### Point defects in crystals that contain tellurium: maximum gap near the Fermi level and change in volume per atom

We calculated the maximum gap near the Fermi level and change in volume per atom of 10 point defects in crystals that contain tellurium with rev-vdW-DF2, using CP2K 2026.2. The results are given in the table.

```
crystal	crystal structure	defect	max. gap near the Fermi level (eV)	change in volume (%)
Cs2Te3	Cmc2_1	12.5% Ba	0.41	-3.114
SnSb2Te4	R-3m	6.25% P	0.31	-2.603
PbTe	rock salt	Cd-doped, cell of 32 atoms	0.35	-1.183
In2TeSe	R3m	As-doped, cell of 28 atoms	0.24	-1.118
MoTe2	P6_3/mmc	V-doped, +1% biaxial strain in the (0001) plane, cell of 24 atoms	0.60	-0.934
Ge2Sb2Te5	P-3m1	12.5% Sn	0.28	-0.679
W2TeS3	R3m	8.33% Cl	0.66	0.023
GeSb2Te4	R3m	Na-doped, cell of 49 atoms	0.25	0.118
Mo4TeSe3S4	Pm	25% Nb	0.28	1.157
SnPbTeSe	R3m	14.3% Cl	0.39	1.581
```

The maximum gap near the Fermi level ranges from 0.24 eV for As-doped In2TeSe to 0.66 eV for W2TeS3 with 8.33% Cl. In this set, the change in volume per atom does not follow the maximum gap near the Fermi level in any clear way. For the 3 crystals that contain antimony, the mean maximum gap near the Fermi level is 0.28 eV, against 0.42 eV for the rest.